# Crystals that contain magnesium: computed longitudinal speed of sound and shear modulus

Below you find the longitudinal speed of sound and shear modulus for 10 crystals that contain magnesium. The numbers are calculated values. We used MACE-MPA-0+D3(BJ) in MACE.

```
crystal,structure,longitudinal speed of sound (km/s),shear modulus (GPa)
MgZnCd2Te4,Cm,3.4,12.40
MgZn3Hg2O6,C2,4.5,25.25
MgZnSnO4,Pmc2_1,5.3,46.43
MgCdGe2P4,I-4,5.4,23.12
MgSc4HfIn2O12,C2,5.5,23.72
Mg4ZnCdO6,Cm,6.5,37.65
MgHfTiO5,Amm2,6.5,66.60
Mg4Zn3O7,Imm2,7.7,93.94
Mg2SiSnO6,R3,7.8,93.01
Mg5Zn2O7,C2/m,8.2,104.13
```

The highest longitudinal speed of sound belongs to Mg5Zn2O7 (8.2 km/s). The lowest longitudinal speed of sound belongs to MgZnCd2Te4 (3.4 km/s). Compare the shear modulus with the longitudinal speed of sound. On the whole, a higher shear modulus comes with a higher longitudinal speed of sound. Compare MgZn3Hg2O6 with MgCdGe2P4. The shear modulus is 25.25 GPa for MgZn3Hg2O6 and 23.12 GPa for MgCdGe2P4. By the tendency, you would expect the opposite of what we find: the longitudinal speed of sound of MgZn3Hg2O6 is lower, 4.5 km/s against 5.4 km/s.